Computed transverse speed of sound, refractive index and density for crystals of three elements

We consider 8 crystals of three elements. Their transverse speed of sound, refractive index and density were calculated at the PBEsol level with VASP 6.6.1 and are listed in the table.

| crystal | transverse speed of sound (km/s) | long-wavelength refractive index | density (g/cm³) |
|---|---|---|---|
| ZnAl2O4 (spinel) | 4.7 | 1.859 | 4.6 |
| In2B3N5 (Imm2) | 4.4 | 2.604 | 6.2 |
| NaLi3F4 (Pm-3m) | 4.1 | 1.421 | 2.6 |
| SrClF (P4/nmm) | 2.6 | 1.730 | 4.1 |
| BaSrF4 (P4/nmm) | 2.5 | 1.535 | 4.7 |
| LuScO3 (P3m1) | 2.3 | 2.183 | 7.7 |
| CsRb3Cl4 (Pm-3m) | 1.6 | 1.556 | 3.0 |
| Cs2IBr (Heusler) | 1.2 | 1.821 | 4.6 |

As a rule, though not without exceptions, the crystals with the higher densities also show the higher refractive indices. BaSrF4 runs against this trend. Its density is higher than that of SrClF (4.7 g/cm³ against 4.1 g/cm³), yet its refractive index is lower (1.535 against 1.730). Among these crystals, LuScO3 has the highest density, 7.7 g/cm³, and NaLi3F4 the lowest, 2.6 g/cm³. A mean density of 3.8 g/cm³ is found for the 3 crystals that contain fluorine, compared with 5.2 g/cm³ for the rest.